Crystals that contain rhodium: elastic constant C12, Young's modulus and mean nearest-neighbour distance

Calculated values, r2SCAN in the unnamed code: elastic constant C12, Young's modulus and mean nearest-neighbour distance for 6 crystals that contain rhodium, one row per crystal.

| crystal | C12 (GPa) | Young's modulus (GPa) | mean nearest-neighbour distance (Å) |
|---|---|---|---|
| Nb6CoRh (Pm-3) | 116.12 | 237 | 2.61 |
| RhRu3 (P-6m2) | 198.21 | 450 | 2.63 |
| Al5RhMo2 (P4/mmm) | 160.22 | 188 | 2.70 |
| TaRh3 (Cu3Au type) | 206.62 | 414 | 2.73 |
| TaAl2Rh (P4/mmm) | 154.46 | 208 | 2.76 |
| YRh (CsCl type) | 93.76 | 100 | 2.96 |

I get the lowest elastic constant C12 for YRh (93.76 GPa) and the highest elastic constant C12 for TaRh3 (206.62 GPa). On the whole the Young's modulus goes up with the elastic constant C12, with some exceptions. I note Al5RhMo2 as an exception. Against Nb6CoRh, it has the higher elastic constant C12 (160.22 GPa against 116.12 GPa), while its Young's modulus is lower (188 GPa against 237 GPa).